Computed degree of spin polarisation near the Fermi level, net spin moment per atom and formation energy of selected crystals of three elements

Calculated values of degree of spin polarisation near the Fermi level, net spin moment per atom and formation energy are given below for 9 crystals of three elements. All were obtained with PBEsol in GPAW.

| crystal | structure | degree of spin polarisation (%) | net moment per atom (μB) | formation energy (eV/atom) |
|---|---|---|---|---|
| Mn3Zn4Re | P4/mmm | 27.0 | 1.19 | 0.22 |
| CoNi2Pd | Pmm2 | 78.0 | 0.87 | 0.08 |
| Co6CuPd | Pmm2 | 67.2 | 1.25 | 0.06 |
| Mn2Co3Ni3 | Pmm2 | 46.4 | 0.86 | 0.00 |
| Fe2Ni2Pt | Cm | 54.5 | 1.38 | -0.06 |
| Fe2PI | R-3m | 41.5 | 0.48 | -0.08 |
| NbMnGe | P-62m | 30.9 | 0.24 | -0.39 |
| MgCuF4 | Cmmm | 100.0 | 0.17 | -2.45 |
| La2CoO4 | I4/mmm | 66.8 | 0.22 | -2.67 |

The net spin moment per atom and the formation energy tend to rise together, with a larger net spin moment per atom usually accompanied by a higher formation energy. The tendency does not hold for Fe2Ni2Pt compared with CoNi2Pd. With net spin moment per atom values of 1.38 μB and 0.87 μB, their formation energies are -0.06 eV/atom and 0.08 eV/atom, so the formation energy of Fe2Ni2Pt is lower.